Here we turn to 14 crystals of space group C2/c that contain oxygen. Their maximum atomic spin moment and band gap on the k-point mesh, as listed in the table, come from calculations with r2SCAN performed in VASP. The structures used here are those obtained from a preceding relaxation with PBE+U. Zero stands for any gap under 0.1 eV. The mean atomic mass is not a calculated result. It follows directly from the chemical formula.

| crystal | max. spin moment of an atom (μB) | gap on the k-point mesh (eV) | mean atomic mass (u) |
|---|---|---|---|
| TlNiAsO4 | 1.68 | 2.3 | 57 |
| TaCrAgO5 | 1.84 | 0.7 | 53 |
| CaV4O7 | 1.92 | 0.4 | 30 |
| Li2CrO3 | 2.00 | 1.4 | 19 |
| CaTaCrO5 | 2.77 | 0.6 | 44 |
| TaCoPbO5 | 2.95 | 0.5 | 66 |
| Cr4HgO7 | 2.97 | 0.2 | 43 |
| CoBiO2F2 | 3.06 | 1.1 | 56 |
| NaCoSi2O6 | 3.08 | 1.0 | 23 |
| MnAs2PO9 | 3.73 | 1.0 | 29 |
| MnInCoO4 | 3.81 | 0.0 | 42 |
| MnCdSi2O6 | 4.53 | 2.0 | 32 |
| Ta2MnFe2O8 | 4.55 | 0.9 | 51 |
| MnB2O4 | 4.58 | 3.5 | 20 |

In this set, knowing the band gap on the k-point mesh of a crystal says little about its mean atomic mass. The band gap on the k-point mesh ranges from 0.0 eV for MnInCoO4 to 3.5 eV for MnB2O4.